The following table holds results for 17 crystals of space group Amm2, namely their minimum direct gap, mean nearest-neighbour distance and density. These were computed with PBEsol in GPAW 26.7.0. The calculations describe the crystals as given, but they do not establish that all of them can be made. Some have so far existed only on paper.

```
crystal     minimum direct gap (eV)  mean nearest-neighbour distance (Å)  density (g/cm³)
Sr3CaHF7                      4.976                               2.4193             3.95
BaCaZr2O6                     3.651                               2.1425             5.31
HfGeO3                        2.971                               1.9590             7.20
Hf3TiO8                       2.840                               2.0102             9.25
Ta3NbO10                      2.712                               1.8646             5.48
Sr2NbSbO6                     2.652                               2.0584             5.47
ZrHf2GeO8                     2.578                               1.9674             8.33
BaTi2PbO6                     2.436                               2.0316             7.08
Ba3SnO4                       2.263                               2.4282             6.20
Al3InP4                       1.381                               2.3864             3.07
Al2In2AsP3                    1.347                               2.4330             4.01
Zn3CdSe4                      1.020                               2.4544             5.19
YSc4InN6                      0.987                               2.1376             4.64
TiPN3                         0.543                               1.7036             3.14
Al3BAs4                       0.397                               2.2766             3.96
Cd4TeSeS2                     0.283                               2.5771             5.42
SiC                           0.233                               1.7922             3.05
```

The largest mean nearest-neighbour distance in the table belongs to Cd4TeSeS2 (2.5771 Å), and the smallest to TiPN3 (1.7036 Å). Knowing the density of a crystal in this set says little about its mean nearest-neighbour distance. For Al3InP4 the density is 3.07 g/cm³, and for SiC it is 3.05 g/cm³, which is almost the same. The mean nearest-neighbour distance, on the other hand, is 2.3864 Å for Al3InP4 and 1.7922 Å for SiC.